### Mean nearest-neighbour distance, lattice parameter c and lattice parameter b for a set of crystals of space group Pmc2_1 that contain arsenic

For 10 crystals of space group Pmc2_1 that contain arsenic, the table gives the mean nearest-neighbour distance, lattice parameter c and lattice parameter b as obtained from MACE-MPA-0 calculations carried out with MACE 0.3.16.

```
crystal  mean nearest-neighbour distance (Å)  c (Å)  b (Å)
Al2AsP                                  2.41   6.52   6.86
GaNi2As                                 2.37   5.28   5.88
AlInAs2                                 2.53   6.91   7.28
CrFeAs2                                 2.39   5.57   6.03
CrCoAs2                                 2.38   5.56   5.96
VCrAs2                                  2.43   5.83   6.20
AlGaAsP                                 2.41   6.51   6.86
GaInAs2                                 2.54   6.94   7.34
CrRuAs2                                 2.45   5.77   6.19
GaAlAs2                                 2.48   6.66   7.01
```

The largest lattice parameter b in the table belongs to GaInAs2 (7.34 Å), the smallest to GaNi2As (5.88 Å). There is a general tendency in the table for the lattice parameter b to be larger when the lattice parameter c is larger.